Using Quantum ESPRESSO 7.5 at the PBEsol+U level, I obtained the minimum direct gap, mean nearest-neighbour distance and density for 18 crystals that contain zinc, as tabulated below. Note on the mass column: these values follow from the formulas and were not computed.

| crystal | structure | minimum direct gap (eV) | mean nearest-neighbour distance (Å) | mean atomic mass (u) | density (g/cm³) |
|---|---|---|---|---|---|
| K2ZnO2 | Immm | 0.74 | 2.26 | 35.11 | 3.4 |
| TiZnF6 | R-3 | 5.16 | 1.89 | 28.40 | 3.5 |
| ZnS | zinc blende | 2.24 | 2.33 | 48.72 | 4.2 |
| Zn2BeSeS2 | P3m1 | 2.02 | 2.23 | 47.14 | 4.2 |
| MgZnO2 | Pmm2 | 1.95 | 1.97 | 30.42 | 4.2 |
| MgZnO2 | P3m1 | 2.14 | 1.98 | 30.42 | 4.3 |
| Mg4ZnO5 | I4/m | 3.87 | 2.10 | 24.26 | 4.3 |
| Mg4ZnSe5 | I4/m | 1.35 | 2.68 | 55.75 | 4.7 |
| Zn2SeS | P-4m2 | 1.64 | 2.36 | 60.45 | 4.8 |
| Zn4Se3S | P-43m | 1.51 | 2.39 | 66.31 | 5.1 |
| Zn3CdSe4 | P-4m2 | 0.98 | 2.47 | 78.05 | 5.5 |
| MgZn2O3 | P-3m1 | 2.22 | 2.12 | 33.84 | 5.8 |
| ZnHgS2 | P3m1 | 0.38 | 2.38 | 82.52 | 6.1 |
| Zn3HgSe4 | P-4m2 | 0.47 | 2.47 | 89.08 | 6.2 |
| SrLaNbZnO6 | F-43m | 3.14 | 2.13 | 48.08 | 6.3 |
| SrLaZnSbO6 | F-43m | 2.55 | 2.14 | 50.97 | 6.7 |
| SrYTaZnO6 | F-43m | 3.17 | 2.13 | 51.89 | 7.0 |
| SrLaTaZnO6 | F-43m | 3.22 | 2.14 | 56.89 | 7.5 |

I observe a tendency for the mean nearest-neighbour distance to decrease as the minimum direct gap increases, with some exceptions. Compare SrLaTaZnO6 and MgZnO2 (Pmm2). The minimum direct gap of SrLaTaZnO6 is larger (3.22 eV against 1.95 eV), but its mean nearest-neighbour distance is larger (2.14 Å against 1.97 Å), contrary to the tendency.

Mg4ZnSe5 is a further exception: its minimum direct gap is larger than that of ZnHgS2 (1.35 eV against 0.38 eV), yet its mean nearest-neighbour distance is larger than that of ZnHgS2 (2.68 Å against 2.38 Å). The mean minimum direct gap is 1.33 eV for the 6 crystals that contain selenium and 2.56 eV for those that do not. The minimum direct gap ranges from 0.38 eV for ZnHgS2 to 5.16 eV for TiZnF6. Calculations of this type leave open whether each crystal can be made. Several of them are known only on paper.